**Volume per atom and density for a set of crystals that contain boron**

We calculated volume per atom and density for 11 crystals that contain boron. The method was PBE, and the program was VASP 6.6.1. No calculation was needed for the mean atomic mass. The formula gives it.

```
crystal     structure  volume per atom (Å³)  density (g/cm³)  mean atomic mass (u)
Al2BP3         P4/mmm                  13.3             3.29                    26
B3C2Br         I4/mmm                   8.4             4.48                    23
GaB2As3         P-4m2                  18.4             4.76                    53
AlB2P3         P6_3mc                  14.5             2.70                    24
InBS3          P4/mmm                  25.5             2.89                    44
TiB4            Pm-3m                  14.8             2.05                    18
B3I2             Cmmm                  23.8             4.00                    57
PdB3            Fm-3m                   9.0             6.41                    35
B2F      antifluorite                  12.4             1.81                    14
Si4BN3             P1                  13.2             2.60                    21
CaB6             R-3m                  14.3             1.74                    15
```

As a tendency, a higher density goes with a higher mean atomic mass. The tendency does not hold for B3C2Br and InBS3. B3C2Br has a higher density (4.48 g/cm³ vs. 2.89 g/cm³). Its mean atomic mass is nonetheless lower (23 u vs. 44 u). InBS3 is less dense than B3C2Br, although its atoms are heavier. Its atoms take up more room, with 25.5 Å³ per atom against 8.4 Å³. Density is mean atomic mass over volume per atom, so the larger volume accounts for the difference.